Below are 6 crystals of space group Pmm2 with their estimated Vickers hardness, maximum zone-centre phonon frequency without LO shift and longitudinal speed of sound. All values were calculated with PET-OMat-S in UPET.

| crystal | estimated Vickers hardness (GPa) | max. phonon at Γ, no LO shift (cm⁻¹) | longitudinal speed of sound (km/s) |
|---|---|---|---|
| Ga5BSb5As | 3.7 | 467.45 | 4.0 |
| Ga4SbAs2P | 5.6 | 331.76 | 4.6 |
| In4SbAs2P | 3.7 | 284.91 | 3.9 |
| GaIn3SbP3 | 4.2 | 315.62 | 4.3 |
| Al4In4Sb5As3 | 3.8 | 319.34 | 4.1 |
| AlGaPN | 9.9 | 547.15 | 7.2 |

The longitudinal speed of sound ranges from 3.9 km/s for In4SbAs2P up to 7.2 km/s for AlGaPN. The table suggests that the estimated Vickers hardness tends to be higher in crystals whose longitudinal speed of sound is higher, at least as a rule.